## Calculated ionisation energy, band gap and electron affinity of films that contain bromine

We consider 6 films that contain bromine. Their ionisation energy, band gap and electron affinity, given in the table, are results of WC calculations carried out in SIESTA 5.4.2. The structures on which these results rest had been relaxed with PBEsol beforehand.

| crystal | crystal structure | film | ionisation energy (eV) | band gap (eV) | electron affinity (eV) |
|---|---|---|---|---|---|
| CsSrBr3(001) | Pnma | 12.1 Å | 6.24 | 4.276 | 1.96 |
| Na3LiAgBr2Cl3(100) | Imm2 | 7.9 Å | 5.30 | 2.565 | 2.73 |
| Mg3Br4F2(100) | I4/mmm | 15.4 Å | 7.21 | 3.628 | 3.58 |
| GaAgAsBr(010) | Cc | 8.3 Å | 4.96 | 1.268 | 3.69 |
| CdSbS2Br(010) | C2/m | 7.8 Å | 6.08 | 1.844 | 4.24 |
| SiGe2Br(001) | – | 10 Å, H-capped, Br at the surface | 5.11 | 0.671 | 4.44 |

Among these crystals, Mg3Br4F2(100) has the highest ionisation energy and GaAgAsBr(010) the lowest. A larger band gap is generally accompanied by a higher ionisation energy in this table. The tendency does not hold in every case. Compare CsSrBr3(001) and Mg3Br4F2(100): the former has the larger band gap (4.276 eV against 3.628 eV), but its ionisation energy is lower (6.24 eV against 7.21 eV).